Minimum direct gap and effective electron mass in crystals of three elements

The table lists the minimum direct gap and effective electron mass of 9 crystals of three elements. All values were calculated with v2-sregTM in VASP. All structures were first relaxed with HSE06. The calculations here used those structures.

```
crystal   structure  minimum direct gap (eV)  electron mass (mₑ)
CaCu2Se2      P-3m1                      0.9               0.132
CaCu2Te2      P-3m1                      1.4               0.434
CaSn2O5        C2/c                      1.9               0.302
Ga2In3P5      I-4m2                      1.2               0.095
CaSi2O5        C2/c                      5.4               0.457
Y2C3N6         C2/m                      2.6               0.791
CaCu2S2       P-3m1                      1.3               0.203
CaPb2O5        C2/c                      0.6               0.226
TiSiO4        F-43m                      4.6               3.489
```

The smallest effective electron mass belongs to Ga2In3P5 (0.095 mₑ). The largest belongs to TiSiO4 (3.489 mₑ). There is a trend between the minimum direct gap and the effective electron mass. Crystals with a larger minimum direct gap mostly show a larger effective electron mass.

Ga2In3P5 and CaPb2O5 go against this trend. Ga2In3P5 has the larger minimum direct gap of the two, 1.2 eV against 0.6 eV. Yet its effective electron mass is smaller: 0.095 mₑ against 0.226 mₑ. Along CaCu2S2 0.203 mₑ, CaCu2Se2 0.132 mₑ, CaCu2Te2 0.434 mₑ, only one element is replaced, each time by the next one down its group. The effective electron mass changes direction along the way.